## Crystals of space group Pmma: formation energies

The table below lists the formation energies of 12 crystals of space group Pmma, calculated with MACE-MPA-0 in MACE 0.3.16. The mean atomic mass is not a result of the calculations but follows directly from the formula.

```
crystal   mean atomic mass (u)  formation energy (eV/atom)
TiSnO4                   38.43                      -2.281
LaTiNO2                  46.56                      -2.790
LaZrNO2                  55.23                      -2.707
In3Ru2Pb                125.63                       0.052
TiTaRu2                 107.74                      -0.542
CuAu3Sn4                141.16                      -0.130
TiPt                    121.47                      -0.935
HfTiO4                   48.39                      -3.309
LaHfNO2                  72.68                      -2.850
Ni2BC                    35.05                       0.249
MnFe3                    55.62                       0.050
NbMoN2                   54.22                      -0.661
```

The mean atomic mass and the formation energy show no clear relation in this table. Of all entries, Ni2BC has the highest formation energy (0.249 eV/atom) and HfTiO4 the lowest (-3.309 eV/atom).

The formation energy shows no steady trend along LaTiNO2 -2.790 eV/atom, LaZrNO2 -2.707 eV/atom, LaHfNO2 -2.850 eV/atom, where a single element is replaced by the next one down its group. Averaged over the 5 crystals that contain oxygen, the formation energy is -2.787 eV/atom, compared with -0.274 eV/atom for the rest. Not all of these crystals need to be makeable, and calculations of this kind do not settle the question. Some exist only on paper.